The table lists the band gap, bulk modulus and formation energy of 16 crystals that contain silicon, calculated with r2SCAN in VASP.

```
crystal	band gap (eV)	bulk modulus (GPa)	formation energy (eV/atom)
MoSiN2 (P4/mmm)	0.0	252.42	0.1969
VNiSi (half-Heusler)	0.0	190.81	-0.3707
PtSi2 (fluorite)	0.0	169.00	-0.4293
MoSi2 (I4/mmm)	0.0	219.10	-0.4627
Ni2SiGe3 (Pn-3m)	0.0	132.88	-0.1526
PtRhSi (half-Heusler)	0.0	232.92	-0.8638
Co2Si3Ge (Pn-3m)	0.0	186.75	-0.2913
IrSi2 (fluorite)	0.0	198.62	-0.5384
FeSi (CsCl type)	0.0	269.08	-0.2764
WSi2 (P6_222)	0.2	237.53	-0.2310
MoSi2 (P6_222)	0.2	221.97	-0.4324
Cu2HgSiTe3S (Cm)	0.3	53.92	-0.2165
Si3As4 (P-43m)	0.7	66.10	-0.0526
Ga4Si2SeS (I-4)	1.5	66.39	-0.3204
Si2GeO6 (C2)	5.4	41.86	-2.6227
SiO2 (P4_12_12)	6.3	14.30	-3.0509
```

Crystals with a larger band gap tend to have a lower bulk modulus, although not without exception. Although the band gap of WSi2 (0.2 eV) is larger than that of PtSi2 (0.0 eV), the bulk modulus of WSi2 (237.53 GPa) is higher than that of PtSi2 (169.00 GPa).

For the 3 crystals that contain molybdenum, the mean bulk modulus is 231.16 GPa. For the remaining crystals it is 143.09 GPa. The bulk modulus ranges from 14.30 GPa for SiO2 to 269.08 GPa for FeSi.